**Calculated mean nearest-neighbour distance and net spin moment per atom of crystals that contain oxygen**

Below are the mean nearest-neighbour distance and net spin moment per atom for 16 crystals that contain oxygen. I obtained every value from PBEsol calculations run in Quantum ESPRESSO.

```
crystal,structure,mean nearest-neighbour distance (Å),net moment per atom (μB)
KLaRu2O6,P4/mmm,2.090,0.07
SrRuO3,I4/mcm,2.085,0.32
Na4FeO3,Cc,2.072,0.50
Li2TiCoO4,P2/m,1.979,0.12
MnCdGeO4,Imma,1.978,0.00
MnCoAg2O4,P-6m2,1.972,0.28
VAlO3,R32,1.915,0.40
LiFeNi3AgO8,R3m,1.915,0.01
TiCoO3,R-3,1.904,0.60
TiAlO3,R3c,1.900,0.20
MgTi2NiO6,R3,1.899,0.20
MnAs2O6,P-31m,1.899,0.56
LiVFeO4,Cmcm,1.790,0.57
CaCoSi2O6,C2/c,1.734,0.30
Ba2NiB6O12,R-3,1.518,0.10
MnBO3,R-3,1.506,0.20
```

Among these results, MnBO3 has the smallest mean nearest-neighbour distance (1.506 Å) and KLaRu2O6 the largest mean nearest-neighbour distance (2.090 Å). I see no clear relation between net spin moment per atom and mean nearest-neighbour distance in this table.